Computed mean nearest-neighbour distance and maximum zone-centre phonon frequency without LO shift for crystals that contain tungsten

For 12 crystals that contain tungsten, the mean nearest-neighbour distance and maximum zone-centre phonon frequency without LO shift given in the table were obtained from WC calculations performed with SIESTA.

\begin{tabular}{lrrr}
\hline
crystal & structure & mean nearest-neighbour distance (Å) & max. phonon at Γ, no LO shift (cm⁻¹) \\
\hline
WSnO5 & Pm & 1.9140 & 868 \\
ZrWTe8 & P422 & 2.8755 & 202 \\
WO3 & ReO3 type & 1.9065 & 596 \\
NiW & P4/mmm & 2.6342 & 215 \\
W2MoSe9 & Cmmm & 2.4541 & 267 \\
HfWO5 & Pmma & 1.9163 & 962 \\
WO3 & P4/nmm & 1.8386 & 1042 \\
TiWTe8 & P422 & 2.8483 & 243 \\
WMo & Cmmm & 2.7260 & 254 \\
NbWSi & P-62m & 2.5603 & 482 \\
WSi2 & I4/mmm & 2.6047 & 448 \\
WO3 & P6/mmm & 1.9074 & 983 \\
\hline
\end{tabular}

Across the table, the maximum zone-centre phonon frequency without LO shift generally runs opposite to the mean nearest-neighbour distance: where the mean nearest-neighbour distance is larger, the maximum zone-centre phonon frequency without LO shift is usually lower. For HfWO5 and WO3 (ReO3 type) the tendency does not hold. With 1.9163 Å, the mean nearest-neighbour distance of HfWO5 is larger than the 1.9065 Å of WO3 (ReO3 type), yet its maximum zone-centre phonon frequency without LO shift, 962 cm⁻¹, is higher than 596 cm⁻¹. A similar mean nearest-neighbour distance, 1.9065 Å for WO3 (ReO3 type) and 1.9163 Å for HfWO5, does not imply a similar maximum zone-centre phonon frequency without LO shift: the values are 596 cm⁻¹ and 962 cm⁻¹.